Volume per atom, c/a ratio and shortest interatomic distance, computed for crystals of two elements

This table contains 14 crystals of two elements with their volume per atom, c/a ratio and shortest interatomic distance, calculated with PBEsol in the unnamed plane-wave code.

| crystal | volume per atom (Å³) | c/a | shortest distance (Å) |
|---|---|---|---|
| TiPt3 (P6_3/mmc) | 14.8 | 1.629 | 2.754 |
| TiAl2 (I4_1/amd) | 15.6 | 6.128 | 2.706 |
| CrCl2 (rutile) | 21.2 | 0.587 | 2.394 |
| HgS (P3_221) | 23.3 | 2.273 | 2.386 |
| LaSi2 (I4_1/amd) | 21.0 | 3.264 | 2.351 |
| ZnS (P4_2/mnm) | 20.2 | 0.584 | 2.294 |
| Ta2N (P-31m) | 13.1 | 0.933 | 2.133 |
| ZrO2 (anatase) | 14.2 | 2.663 | 2.065 |
| CuF2 (rutile) | 11.2 | 0.664 | 2.006 |
| MgB2 (I4/mmm) | 9.9 | 3.133 | 1.964 |
| TiO2 (rutile) | 10.3 | 0.640 | 1.942 |
| SiC (wurtzite) | 10.3 | 1.641 | 1.883 |
| Al2O3 (corundum) | 8.6 | 2.726 | 1.861 |
| WB2 (P6_3/mmc) | 9.1 | 4.637 | 1.734 |

The largest value of c/a ratio belongs to TiAl2 (6.128), the smallest to ZnS (0.584). There is no evident relation between c/a ratio and volume per atom among these crystals.